Band gap, effective hole mass and effective electron mass for a set of crystals of three elements

Listed here are 9 crystals of three elements with their band gap, effective hole mass and effective electron mass, all calculated at the PBEsol level using Quantum ESPRESSO 7.5.

| crystal | band gap (eV) | hole mass (mₑ) | electron mass (mₑ) |
|---|---|---|---|
| K2BrCl (C2/m) | 4.6 | 1.55 | 0.398 |
| ScAl3N4 (P-43m) | 3.2 | 1.96 | 0.677 |
| Hf3GeO8 (P2/m) | 2.5 | 1.87 | 0.527 |
| ZnBeS2 (P-6m2) | 2.0 | 0.53 | 0.257 |
| NaAgCl2 (P-3m1) | 1.5 | 1.31 | 0.386 |
| LiYSe2 (R-3m) | 1.3 | 0.60 | 0.399 |
| MgZn5Te6 (P3m1) | 1.3 | 0.24 | 0.094 |
| Ga3BP4 (R3m) | 0.7 | 0.23 | 0.251 |
| SrWSe4 (I4_1/a) | 0.6 | 0.98 | 0.772 |

Of these crystals, ScAl3N4 has the largest effective hole mass, at 1.96 mₑ, whilst Ga3BP4 has the smallest effective hole mass, at 0.23 mₑ. Crystals with a larger effective electron mass tend to have a larger effective hole mass as well. Not every pair fits. LiYSe2 has an effective electron mass of 0.399 mₑ and NaAgCl2 one of 0.386 mₑ, yet the effective hole mass of LiYSe2 (0.60 mₑ) is smaller than that of NaAgCl2 (1.31 mₑ). Although their effective electron masses are close, at 0.398 mₑ for K2BrCl and 0.399 mₑ for LiYSe2, the effective hole masses differ clearly: 1.55 mₑ against 0.60 mₑ.